### Change in volume per atom, maximum gap near the Fermi level and distance to the site's neighbours for a set of point defects in crystals that contain germanium

This table gives the change in volume per atom, maximum gap near the Fermi level and distance to the site's neighbours for 11 point defects in crystals that contain germanium. The values come from calculations with r2SCAN, done in VASP 6.6.1.

\begin{tabular}{lrrrrr}
\hline
crystal & crystal structure & defect & change in volume (\%) & max. gap near the Fermi level (eV) & mean distance to neighbours (Å) \\
\hline
ZrGeO4 & I4\_1/a & In-doped, cell of 24 atoms & 3.95 & 4.390 & 2.04 \\
SiGeO4 & Cmmm & Sb-doped, cell of 24 atoms & 5.99 & 2.565 & 2.04 \\
HfGeSn2O8 & Immm & In-doped, cell of 24 atoms & 1.41 & 2.277 & 2.14 \\
In2Ge2O7 & C2/m & N-doped, cell of 33 atoms & 0.69 & 2.081 & 1.82 \\
GeSnO4 & I-4m2 & In-doped, cell of 30 atoms & 0.89 & 1.834 & 2.13 \\
Si6GeC5 & P31m & Sn-doped, cell of 36 atoms & 2.24 & 1.756 & 2.18 \\
Sr3GeO5 & P-43m & Bi-doped, cell of 36 atoms & 3.88 & 1.445 & 2.09 \\
SiGe4SnN8 & Pm & 12.5\% S & 11.43 & 1.177 & 2.37 \\
Ca2Ge & Pnma & 12.5\% As & -0.32 & 0.682 & 3.23 \\
Si3Ge2 & C2/m & In-doped, cell of 30 atoms & 1.53 & 0.560 & 2.55 \\
Si2GeSn & R3m & P-doped, cell of 28 atoms & -0.35 & 0.343 & 2.52 \\
\hline
\end{tabular}

The maximum gap near the Fermi level is largest for In-doped ZrGeO4, with 4.390 eV. It is smallest for P-doped Si2GeSn, with 0.343 eV. The table shows an inverse link. A larger maximum gap near the Fermi level mostly comes with a smaller distance to the site's neighbours. The tendency fails for In-doped HfGeSn2O8 and Bi-doped Sr3GeO5. Of the two, In-doped HfGeSn2O8 has the larger maximum gap near the Fermi level, with 2.277 eV against 1.445 eV. But the distance to the site's neighbours of In-doped HfGeSn2O8 is larger: 2.14 Å against 2.09 Å. Ca2Ge with 12.5% As is another exception. Its maximum gap near the Fermi level is larger than that of P-doped Si2GeSn, at 0.682 eV against 0.343 eV. Yet its distance to the site's neighbours is larger, at 3.23 Å against 2.52 Å. If only the 6 crystals that contain oxygen are counted, the mean maximum gap near the Fermi level is 2.432 eV. The other crystals give a mean of 0.904 eV.